### Table of mean nearest-neighbour distance, Fermi velocity and lattice parameter c for crystals of the WC type

Listed below are 10 crystals of the WC type with their mean nearest-neighbour distance, Fermi velocity and lattice parameter c, all calculated in VASP with PBE+rVV10L.

| crystal | mean nearest-neighbour distance (Å) | mean Fermi velocity (×10⁵ m/s) | c (Å) |
|---|---|---|---|
| VC | 2.11 | 2.8 | 2.6722 |
| NbC | 2.27 | 3.6 | 2.8708 |
| MoP | 2.45 | 6.2 | 3.1922 |
| WP | 2.46 | 6.8 | 3.2114 |
| LiRh | 2.65 | 4.3 | 4.3366 |
| InNi | 2.67 | 5.0 | 3.9713 |
| InCu | 2.77 | 10.2 | 4.1649 |
| AuPt | 2.81 | 6.9 | 4.8388 |
| InAu | 2.85 | 10.4 | 3.5374 |
| InAg | 2.98 | 11.4 | 4.6598 |

Crystals with a larger mean nearest-neighbour distance tend to have a higher Fermi velocity, though not in every case. Compared with MoP, LiRh has the larger mean nearest-neighbour distance (2.65 Å against 2.45 Å) and still the lower Fermi velocity (4.3 ×10⁵ m/s against 6.2 ×10⁵ m/s). InNi and WP form a further exception: InNi has the larger mean nearest-neighbour distance (2.67 Å against 2.46 Å), yet its Fermi velocity is lower than that of WP (5.0 ×10⁵ m/s against 6.8 ×10⁵ m/s). Of the crystals listed, InAg has the largest mean nearest-neighbour distance, at 2.98 Å, and VC the smallest, at 2.11 Å. The series InCu 2.77 Å, InAg 2.98 Å, InAu 2.85 Å changes a single element down its group, and the mean nearest-neighbour distance changes direction along the way.